**Density of states near the Fermi level and work function across films that contain aluminium**

The values below are calculated with rev-vdW-DF2 in VASP 6.6.1 and cover the density of states near the Fermi level and work function of 10 films that contain aluminium. The structures come from a prior relaxation with PBE.

<table>
<tr><th>crystal</th><th>crystal structure</th><th>film</th><th>DOS within 0.2 eV of the Fermi level (states/eV per atom)</th><th>work function (eV)</th></tr>
<tr><td>Zn2Al5(001)</td><td>C2/m</td><td>8.3 Å</td><td>0.372</td><td>4.3</td></tr>
<tr><td>Al3Ga(010)</td><td>C2/m</td><td>14.6 Å</td><td>0.403</td><td>4.3</td></tr>
<tr><td>Al2Ga(001)</td><td>Immm</td><td>17.4 Å</td><td>0.465</td><td>4.3</td></tr>
<tr><td>TaAl3(100)</td><td>I4/mmm</td><td>7.7 Å</td><td>0.538</td><td>4.6</td></tr>
<tr><td>MnAlGe(100)</td><td>P4/nmm</td><td>9.7 Å</td><td>0.569</td><td>4.7</td></tr>
<tr><td>AlNi(11-20)</td><td>–</td><td>8 Å, Al at the surface</td><td>0.587</td><td>4.5</td></tr>
<tr><td>Al2GaNi3(11-20)</td><td>–</td><td>8 Å, Ga at the surface</td><td>0.607</td><td>4.7</td></tr>
<tr><td>Al2Ni3Sn(11-20)</td><td>–</td><td>8 Å, Sn at the surface</td><td>0.699</td><td>4.7</td></tr>
<tr><td>Al2InNi3(11-20)</td><td>–</td><td>8 Å, In at the surface</td><td>0.706</td><td>4.4</td></tr>
<tr><td>Al2CoRu(110)</td><td>Heusler</td><td>6.2 Å</td><td>1.004</td><td>5.0</td></tr>
</table>

The density of states near the Fermi level and the work function follow a common tendency, with a higher density of states near the Fermi level generally going with a larger work function. Al2InNi3(11-20) departs from this trend: its density of states near the Fermi level is higher than that of MnAlGe(100) (0.706 states/eV per atom against 0.569 states/eV per atom), yet its work function is smaller (4.4 eV against 4.7 eV).